## Calculated minimum direct gaps for crystals that contain oxygen

Below you'll find minimum direct gaps of 9 crystals that contain oxygen, as calculated with PW91 in FLEUR. All calculations start from structures already relaxed with r2SCAN. Mean atomic masses are taken from the formulas rather than calculated.

```
crystal,mean atomic mass (u),minimum direct gap (eV)
Y3ScO6 (Cmc2_1),40.77,3.834
SnPbO3 (cubic perovskite),74.78,2.471
ScInCu2O4 (C2/m),43.86,1.277
Mg2ZnCdO4 (P4/mmm),36.30,2.357
Ba2ScNbO6 (P4/mmm),50.85,0.771
BaZr2PbO6 (P4/mmm),62.30,3.460
BaO (rock salt),76.66,2.108
BaSn2PbO6 (P4/mmm),67.79,1.847
BaLaTiAlO6 (F-43m),44.71,2.871
```

The largest minimum direct gap in the table belongs to Y3ScO6 at 3.834 eV, and the smallest to Ba2ScNbO6 at 0.771 eV. Mean atomic mass and minimum direct gap show no clear relation here. ScInCu2O4 and BaLaTiAlO6 have nearly the same mean atomic mass (43.86 u and 44.71 u), yet their minimum direct gap differs clearly, 1.277 eV against 2.871 eV.